For this report, the maximum zone-centre phonon frequency without LO shift, mean nearest-neighbour distance and minimum optical phonon frequency of 8 crystals that contain aluminium were calculated with WC using SIESTA 5.4.2, and the results are collected in the following table.

```json
[
  {"crystal": "AlN (wurtzite)", "max. phonon at Γ, no LO shift (cm⁻¹)": 716.8, "mean nearest-neighbour distance (Å)": 1.896, "min. optical phonon at Γ (cm⁻¹)": 235.5},
  {"crystal": "AlIn3Sb4 (P-43m)", "max. phonon at Γ, no LO shift (cm⁻¹)": 294.4, "mean nearest-neighbour distance (Å)": 2.749, "min. optical phonon at Γ (cm⁻¹)": 37.2},
  {"crystal": "Al2AgAsSe2 (I-4m2)", "max. phonon at Γ, no LO shift (cm⁻¹)": 399.2, "mean nearest-neighbour distance (Å)": 2.478, "min. optical phonon at Γ (cm⁻¹)": 37.0},
  {"crystal": "ScAlO3 (R-3c)", "max. phonon at Γ, no LO shift (cm⁻¹)": 752.8, "mean nearest-neighbour distance (Å)": 1.915, "min. optical phonon at Γ (cm⁻¹)": -196.4},
  {"crystal": "LiAlO2 (R-3m)", "max. phonon at Γ, no LO shift (cm⁻¹)": 723.7, "mean nearest-neighbour distance (Å)": 1.974, "min. optical phonon at Γ (cm⁻¹)": 268.9},
  {"crystal": "TaMnAlCo (F-43m)", "max. phonon at Γ, no LO shift (cm⁻¹)": 341.9, "mean nearest-neighbour distance (Å)": 2.554, "min. optical phonon at Γ (cm⁻¹)": 198.1},
  {"crystal": "Al2CoCu (P4/mmm)", "max. phonon at Γ, no LO shift (cm⁻¹)": 363.9, "mean nearest-neighbour distance (Å)": 2.487, "min. optical phonon at Γ (cm⁻¹)": 156.4},
  {"crystal": "Al3Cd (P-6m2)", "max. phonon at Γ, no LO shift (cm⁻¹)": 308.8, "mean nearest-neighbour distance (Å)": 2.852, "min. optical phonon at Γ (cm⁻¹)": 52.2}
]
```

- For these crystals, the mean nearest-neighbour distance and the minimum optical phonon frequency vary without any clear connection to each other.
- Although the mean nearest-neighbour distance of AlN (1.896 Å) is almost equal to that of ScAlO3 (1.915 Å), the two crystals differ clearly in minimum optical phonon frequency, with 235.5 cm⁻¹ and -196.4 cm⁻¹.
- The minimum optical phonon frequency ranges from -196.4 cm⁻¹ for ScAlO3, which has the lowest minimum optical phonon frequency, up to 268.9 cm⁻¹ for LiAlO2, which has the highest minimum optical phonon frequency.

Whenever a frequency in the table is negative, it indicates an imaginary mode, and the structure is then not stable in this form.